## Maximum gap near the Fermi level and substitution energy for phosphorus-doped crystals

The table lists maximum gap near the Fermi level and substitution energy for 9 phosphorus-doped crystals, calculated with PBE in SIESTA.

```
crystal   crystal structure                                                             defect  max. gap near the Fermi level (eV)  substitution energy (eV)
Al2CS                   R3m  P-doped, −2% biaxial strain in the (0001) plane, cell of 28 atoms                               0.691                    -0.104
CaMgAsBr               Pmm2                                          P-doped, cell of 32 atoms                               1.135                    -0.016
Si                  diamond                                          P-doped, cell of 54 atoms                               0.514                     0.261
GeSe2                 I-42d                                          P-doped, cell of 24 atoms                               1.085                     1.422
Pb2SeS                 R-3m                                          P-doped, cell of 28 atoms                               0.442                     1.741
SiC                  P6_3mc                                          P-doped, cell of 32 atoms                               2.024                     2.032
CsHSO4               P2_1/c                                          P-doped, cell of 28 atoms                               2.862                     4.759
C                   diamond                                          P-doped, cell of 54 atoms                               3.814                     6.407
LaTaO4               Cmc2_1                                          P-doped, cell of 24 atoms                               1.383                     6.900
```

By and large, the crystals with the higher substitution energy are also those with the larger maximum gap near the Fermi level. Compare P-doped Pb2SeS with P-doped CaMgAsBr. With 1.741 eV, P-doped Pb2SeS has the higher substitution energy (against -0.016 eV), yet its maximum gap near the Fermi level of 0.442 eV is smaller than the 1.135 eV of P-doped CaMgAsBr. The substitution energy is highest for P-doped LaTaO4, at 6.900 eV, and lowest for P-doped Al2CS, at -0.104 eV. Each defect is neutral, and its energy refers to exchange of atoms with the pure elements.